## Calculated Young's modulus and minimum optical phonon frequency of crystals of space group Cmmm

Here you find 7 crystals of space group Cmmm with their Young's modulus and minimum optical phonon frequency, each calculated with PBE in VASP 6.6.1.

```
crystal	Young's modulus (GPa)	min. optical phonon at Γ (cm⁻¹)
VWO4	285.6	140.82
VGaO4	231.8	-387.80
NbSi	197.5	-82.93
MgZnO2	97.4	73.25
NiAg3	95.1	43.14
FeCoF4	87.3	76.90
ZnAg3	74.0	37.67
```

In this table the minimum optical phonon frequency does not follow the Young's modulus in any clear way. The minimum optical phonon frequency is highest for VWO4, at 140.82 cm⁻¹, and lowest for VGaO4, at -387.80 cm⁻¹.

In this table, a negative frequency stands for an imaginary one. An imaginary frequency tells you that the structure is not stable in this form.